To get a feel for how such data can be read, we start from a table of 11 crystals that contain nitrogen. Their minimum optical phonon frequency and mean nearest-neighbour distance were calculated with SevenNet-l3i5 in SevenNet 0.13.0. The values of mean atomic mass are not outcomes of the calculations but follow from the formula of each crystal.

```
crystal      structure  mean atomic mass (u)  min. optical phonon at Γ (cm⁻¹)  mean nearest-neighbour distance (Å)
Hf3Ru2N5          Immm                  80.8                             -265                                2.171
GaInAsN     I2_12_12_1                  68.4                               69                                2.182
Nb7WCN5           Amm2                  65.4                               75                                2.180
HfCr2CN2          P3m1                  53.8                             -176                                2.095
HfAl2CN2        I4/mmm                  45.4                             -190                                1.972
InAlN2          Pmn2_1                  42.5                              103                                1.969
HfTi4CrN6         P3m1                  42.2                               58                                2.119
Sc2AlGa3N6        P2/m                  34.2                               73                                2.147
YScAlN3           P2_1                  33.8                              148                                1.998
CrN            WC type                  33.0                              349                                2.021
ScAlN2O8            C2                  19.0                              107                                1.466
```

Of all the crystals listed, CrN has the highest minimum optical phonon frequency (349 cm⁻¹) and Hf3Ru2N5 the lowest (-265 cm⁻¹). The mean atomic mass and the minimum optical phonon frequency generally move in opposite directions here: where the mean atomic mass is higher, the minimum optical phonon frequency is usually lower. Not every pair follows the trend, however. GaInAsN has a higher mean atomic mass than HfAl2CN2, with 68.4 u compared with 45.4 u, but its minimum optical phonon frequency of 69 cm⁻¹ is higher than the -190 cm⁻¹ of HfAl2CN2. Likewise, Nb7WCN5 and HfTi4CrN6 do not follow the pattern. With 65.4 u, Nb7WCN5 has the higher mean atomic mass, compared with 42.2 u for HfTi4CrN6, and yet the minimum optical phonon frequency of Nb7WCN5, which is 75 cm⁻¹, is higher than that of HfTi4CrN6, which is 58 cm⁻¹. If we separate the crystals that contain hafnium from the others, we find a mean minimum optical phonon frequency of -143 cm⁻¹ for these 4 and 132 cm⁻¹ for the remaining ones.

Here is a point that often confuses beginners. When a table of phonon frequencies shows a negative number, it is reporting an imaginary frequency, and an imaginary frequency means that the structure is not stable in the form shown.